These are calculated values, not measured ones: band gaps for 9 crystals that contain lead, computed with WC using GPAW. Before these calculations, the structures had been relaxed with PBEsol. The mean atomic mass follows from the formula alone and was not computed. Band gaps from WC usually fall short of the measured ones.

```
crystal             mean atomic mass (u)  band gap (eV)
BaTi2PbO6 (Fm-3m)                     54          1.838
ZrTiPb2O6 (Pmm2)                      65          2.252
SiPbS3 (R3c)                          66          1.422
PbZrO3 (P4mm)                         69          2.053
SiGePbC (Pm)                          80          0.000
Ca3Pb (Cu3Au type)                    82          0.000
ZnPbTeSe (P3m1)                      120          0.432
YGaPb (P-62m)                        122          0.000
Au2PbP2 (Cmcm)                       133          0.000
```

- There is a tendency for the band gap to be smaller where the mean atomic mass is higher.
- ZnPbTeSe has a higher mean atomic mass than SiGePbC (120 u vs. 80 u), yet the band gap of ZnPbTeSe is larger: 0.432 eV vs. 0.000 eV.
- For the 3 crystals that contain oxygen, the mean band gap comes to 2.048 eV, compared with 0.309 eV for all other entries.